Here are 7 films that contain selenium with their electron affinity and surface energy. None of these numbers were measured. They come from PBEsol calculations run in VASP.

| crystal | crystal structure | film | electron affinity (eV) | surface energy (J/m²) |
|---|---|---|---|---|
| ZrSeO(100) | P4/nmm | 3.6 Å | 4.4 | 0.527 |
| Pb6TeSe2S3(100) | C2/m | 19.2 Å | 4.2 | 0.438 |
| Mg3TeSeS(11-20) | P3m1 | 8.5 Å | 3.4 | 0.407 |
| LiInSe2(010) | Pna2_1 | 8.4 Å | 4.1 | 0.401 |
| MgCd4Te3Se2(100) | I-4m2 | 6.7 Å | 3.9 | 0.342 |
| HgGeSe2(100) | Pmn2_1 | 3.9 Å | 5.3 | 0.214 |
| Hg5TeSe2S2(100) | Imm2 | 4.3 Å | 4.3 | 0.161 |

HgGeSe2(100) has the largest electron affinity in the table, at 5.3 eV. Mg3TeSeS(11-20) has the smallest, at 3.4 eV. There is no obvious pattern between the electron affinity and the surface energy in these data. Group the crystals by whether they contain tellurium. The 4 that do have a mean electron affinity of 4.0 eV. The others have 4.6 eV.